This table covers 11 crystals that contain iron. For each crystal it gives the volume per atom and degree of spin polarisation near the Fermi level. The values come from calculations with LDA in VASP 6.6.1.

```json
[
  {"crystal": "Fe4Co3Pd", "structure": "Im-3m", "volume per atom (Å³)": 11.240, "degree of spin polarisation (%)": 75.1},
  {"crystal": "FeCo", "structure": "Cmmm", "volume per atom (Å³)": 10.459, "degree of spin polarisation (%)": 46.3},
  {"crystal": "FeHS2", "structure": "Pnnm", "volume per atom (Å³)": 11.141, "degree of spin polarisation (%)": 14.2},
  {"crystal": "MnFe2CoB2", "structure": "Fmm2", "volume per atom (Å³)": 8.269, "degree of spin polarisation (%)": 34.0},
  {"crystal": "FeCoPb2O6", "structure": "Fm-3m", "volume per atom (Å³)": 10.587, "degree of spin polarisation (%)": 13.4},
  {"crystal": "FeCoIrSi", "structure": "F-43m", "volume per atom (Å³)": 11.659, "degree of spin polarisation (%)": 65.6},
  {"crystal": "FeCo2Ni", "structure": "P4/mmm", "volume per atom (Å³)": 10.136, "degree of spin polarisation (%)": 17.6},
  {"crystal": "Mn2FeAuO4", "structure": "Pmmm", "volume per atom (Å³)": 10.350, "degree of spin polarisation (%)": 42.1},
  {"crystal": "FeHO2", "structure": "Pmn2_1", "volume per atom (Å³)": 6.642, "degree of spin polarisation (%)": 99.3},
  {"crystal": "Fe4Si3Pb", "structure": "R3", "volume per atom (Å³)": 12.267, "degree of spin polarisation (%)": 47.6},
  {"crystal": "FeNi3", "structure": "Cu3Au type", "volume per atom (Å³)": 10.258, "degree of spin polarisation (%)": 62.0}
]
```

FeHO2 has the highest degree of spin polarisation near the Fermi level, with 99.3 %. FeCoPb2O6 has the lowest, with 13.4 %. In this table the degree of spin polarisation near the Fermi level and the volume per atom show no clear relation.

Measured volumes are usually slightly larger than those from LDA. This makes the calculated densities slightly too high.